Using PBE as implemented in VASP, the lattice parameter a and formation energy were calculated for 9 crystals of space group Fd-3m that contain oxygen. The results are shown below. Unlike the other columns, the mean atomic mass comes straight from the formula and not from the calculations.

```
crystal	a (Å)	mean atomic mass (u)	formation energy (eV/atom)
Ta2Pb2O7	10.8177	80.75	-2.27
CsW2O6	10.4447	66.29	-2.17
CsTe2O6	10.5656	53.79	-1.20
Cd2Sb2O7	10.4459	52.76	-1.35
RbTe2O6	10.5197	48.52	-1.18
CsAlO2	8.2071	47.97	-2.52
KTe2O6	10.4934	43.37	-1.17
NaTe2O6	10.4587	41.58	-1.07
LiTe2O6	10.4469	39.79	-0.99
```

Here the formation energy and the mean atomic mass tend to move in opposite directions. Check CsTe2O6 and CsAlO2 for yourself. CsTe2O6 has the higher formation energy (-1.20 eV/atom, against -2.52 eV/atom for CsAlO2), yet its mean atomic mass (53.79 u) is higher than that of CsAlO2 (47.97 u). Consider LiTe2O6 -0.99 eV/atom, NaTe2O6 -1.07 eV/atom, KTe2O6 -1.17 eV/atom, RbTe2O6 -1.18 eV/atom, CsTe2O6 -1.20 eV/atom. Here a single element moves down its group, and the formation energy becomes smaller at each step. Looking down the formation energy column, the largest value belongs to LiTe2O6 (-0.99 eV/atom) and the smallest to CsAlO2 (-2.52 eV/atom). The 5 crystals that contain tellurium have a mean formation energy of -1.12 eV/atom. The others have a mean of -2.08 eV/atom.